Table of density, formation energy and elastic constant C44: crystals of three elements

The table below lists the density, formation energy and elastic constant C44 of 7 crystals of three elements, which I calculated with r2SCAN+D4 in VASP 6.6.1. The mean atomic mass column comes straight from the formula, not from the calculations.

```
crystal	density (g/cm³)	formation energy (eV/atom)	mean atomic mass (u)	C44 (GPa)
K2IBr (P4/mmm)	3.38	-1.93	71	4.48
K4SeS (R-3m)	2.09	-1.27	45	9.86
CsKSe (half-Heusler)	3.13	-1.23	84	3.37
CsKS (half-Heusler)	2.83	-1.22	68	3.26
CdH2O2 (P-3m1)	4.96	-1.19	29	21.01
CsKTe (half-Heusler)	3.12	-1.17	100	3.28
InB3N4 (P-43m)	5.26	-0.36	25	156.36
```

Of all entries, InB3N4 comes out with the highest elastic constant C44 (156.36 GPa). The lowest elastic constant C44 is that of CsKS, at 3.26 GPa. On the whole, the elastic constant C44 is lower where the mean atomic mass is higher.

CsKSe and CsKS go against this. CsKSe has the higher mean atomic mass of the two, 84 u compared with 68 u, but its elastic constant C44, 3.37 GPa, is higher than the 3.26 GPa of CsKS. The elastic constant C44 shows no steady trend down the group: CsKS 3.26 GPa, CsKSe 3.37 GPa, CsKTe 3.28 GPa.